# Calculated mean nearest-neighbour distance, density of states near the Fermi level and density of crystals of two elements

For 7 crystals of two elements we have calculated the mean nearest-neighbour distance, density of states near the Fermi level and density with AM05, using VASP, and the results are collected in the following table. The mean atomic mass in the table is not a result of the calculations. It follows directly from the formula.

| crystal | structure | mean nearest-neighbour distance (Å) | DOS within 0.2 eV of the Fermi level (states/eV per atom) | density (g/cm³) | mean atomic mass (u) |
|---|---|---|---|---|---|
| GaFe3 | Fm-3m | 2.4510 | 0.80 | 8.7 | 59.31 |
| Ti3W5 | R32 | 2.5756 | 1.10 | 14.0 | 132.85 |
| Al2W | Cmmm | 2.6457 | 0.64 | 8.8 | 79.27 |
| SiC | Cm | 1.7381 | 0.18 | 3.2 | 20.05 |
| Ni2B | I4/mcm | 2.1040 | 0.60 | 8.4 | 42.73 |
| GeSn | wurtzite | 2.6544 | 0.04 | 5.5 | 95.67 |
| ZnTe | NiAs type | 2.8405 | 0.27 | 7.0 | 96.49 |

The mean atomic mass tends to follow the mean nearest-neighbour distance. Crystals whose mean nearest-neighbour distance is larger mostly show a higher mean atomic mass, though not in every case. Exceptions exist, and GeSn and Ti3W5 provide one. Although GeSn has the larger mean nearest-neighbour distance of the two, 2.6544 Å against 2.5756 Å, its mean atomic mass of 95.67 u is lower than that of Ti3W5, 132.85 u.